The table below lists the surface energy and mean nearest-neighbour distance of 9 films with (001) faces, all calculated with MACE-MPA-0 in MACE 0.3.16.

```
crystal      crystal structure    film  surface energy (J/m²)  mean nearest-neighbour distance (Å)
HfO2(001)               P2_1/c   7.8 Å                    1.1                                 1.99
ScInO3(001)               C2/m  13.1 Å                    0.8                                 2.10
LaScO3(001)               Pnma   8.5 Å                    1.1                                 2.12
Ta2C(001)                Fd-3m   6.6 Å                    2.6                                 2.14
SrSnO3(001)               Pnma   8.6 Å                    1.1                                 2.14
MnSi(001)                P2_13   9.0 Å                    2.0                                 2.34
AlCo(001)                P2_13  11.5 Å                    2.0                                 2.38
Cr(001)                    bcc   4.2 Å                    3.2                                 2.47
CsBr(001)            rock salt   3.6 Å                    0.1                                 3.67
```

No obvious pattern links the mean nearest-neighbour distance of these crystals to their surface energy. Mean surface energy: 1.0 J/m² for the 4 crystals that contain oxygen, 2.0 J/m² for all the others. Nearly matching mean nearest-neighbour distance values, 2.12 Å for LaScO3(001) and 2.14 Å for Ta2C(001), sit alongside a clear difference in surface energy, 1.1 J/m² against 2.6 J/m². The highest surface energy in the table belongs to Cr(001) (3.2 J/m²), and the lowest to CsBr(001) (0.1 J/m²).